## Crystals of two elements: formation energy and density

For 11 crystals of two elements I calculated the formation energy and density with PBE+D3(BJ), using GPAW. The results are in the table below. I took the mean atomic mass straight from the formula, not from the calculations.

| crystal | formation energy (eV/atom) | density (g/cm³) | mean atomic mass (u) |
|---|---|---|---|
| SeS3 (P3_121) | −0.04 | 3.08 | 43.8 |
| SnCl4 (C2/c) | −1.05 | 3.21 | 52.1 |
| KZn2 (cubic Laves) | 0.16 | 4.09 | 56.6 |
| NaGe3 (Cu3Au type) | 0.06 | 5.31 | 60.2 |
| CuBr (P4/nmm) | −0.32 | 5.63 | 71.7 |
| KBi2 (cubic Laves) | −0.30 | 7.18 | 152.4 |
| MoN (I4/mmm) | −0.20 | 8.02 | 55.0 |
| IrS2 (CdI2 type) | −0.42 | 8.49 | 85.4 |
| PtS2 (Pa-3) | −0.25 | 8.65 | 86.4 |
| WSe2 (Pmn2_1) | −0.46 | 9.29 | 113.9 |
| PtTe2 (CdI2 type) | −0.40 | 10.42 | 150.1 |

Sorting by mean atomic mass puts the crystals roughly, but not exactly, in order of rising density. One case against the trend: for KBi2 the mean atomic mass is 152.4 u and the density is 7.18 g/cm³, for PtS2 the mean atomic mass is 86.4 u and the density is 8.65 g/cm³. The higher mean atomic mass here comes with the lower density. Although the atoms of KBi2 are heavier than those of PtS2, KBi2 has the lower density, because its volume per atom is larger (35.2 Å³ against 16.6 Å³). Since density is mean atomic mass divided by volume per atom, this fully accounts for it. KBi2 and PtTe2 are close in mean atomic mass, at 152.4 u and 150.1 u, yet their densities are 7.18 g/cm³ and 10.42 g/cm³. The highest density in the table belongs to PtTe2 (10.42 g/cm³), the lowest to SeS3 (3.08 g/cm³).